**Computed values of minimum direct gaps for crystals of space group R3**

This table holds calculated minimum direct gaps for 14 crystals of space group R3. I ran the calculations in GPAW at the r2SCAN level. The structures used here were relaxed beforehand with PBE. No calculation was needed for the mean atomic mass, since the formula fixes it.

| crystal | minimum direct gap (eV) | mean atomic mass (u) |
|---|---|---|
| NaH6SO6F | 5.4 | 11.7 |
| NaTeH6O6F | 4.3 | 18.1 |
| Al3BiO6 | 3.2 | 38.6 |
| CaSc2HfO6 | 5.1 | 40.4 |
| AlGaIn2O6 | 2.6 | 42.2 |
| YGa2InO6 | 3.0 | 43.9 |
| Ga5InN6 | 1.7 | 45.6 |
| Cd2GeSnO6 | 1.2 | 51.2 |
| LiTa2CuO6 | 1.3 | 52.8 |
| LiTa2AgO6 | 2.7 | 57.3 |
| TaNbAg2O6 | 2.4 | 58.6 |
| ScAlBi2O6 | 3.4 | 58.6 |
| LiTa2AuO6 | 2.1 | 66.2 |
| Ru4SiGe3 | 0.3 | 81.3 |

The minimum direct gap of NaH6SO6F, 5.4 eV, is the largest in the table, and that of Ru4SiGe3, 0.3 eV, is the smallest. As a rule, the minimum direct gap falls as the mean atomic mass rises in this table, though not in every case. One deviation concerns ScAlBi2O6 and Ga5InN6: with 58.6 u against 45.6 u, ScAlBi2O6 has the higher mean atomic mass, yet its minimum direct gap, 3.4 eV, is larger than the 1.7 eV of Ga5InN6. The same break occurs between TaNbAg2O6 and Cd2GeSnO6, too. In my data TaNbAg2O6 has a mean atomic mass of 58.6 u and Cd2GeSnO6 one of 51.2 u, so the mean atomic mass of TaNbAg2O6 is higher. Even so, the minimum direct gap of TaNbAg2O6 comes out at 2.4 eV, which is larger than the 1.2 eV of Cd2GeSnO6. In the series LiTa2CuO6 1.3 eV, LiTa2AgO6 2.7 eV, LiTa2AuO6 2.1 eV, only one element changes, but the minimum direct gap neither rises nor falls all the way.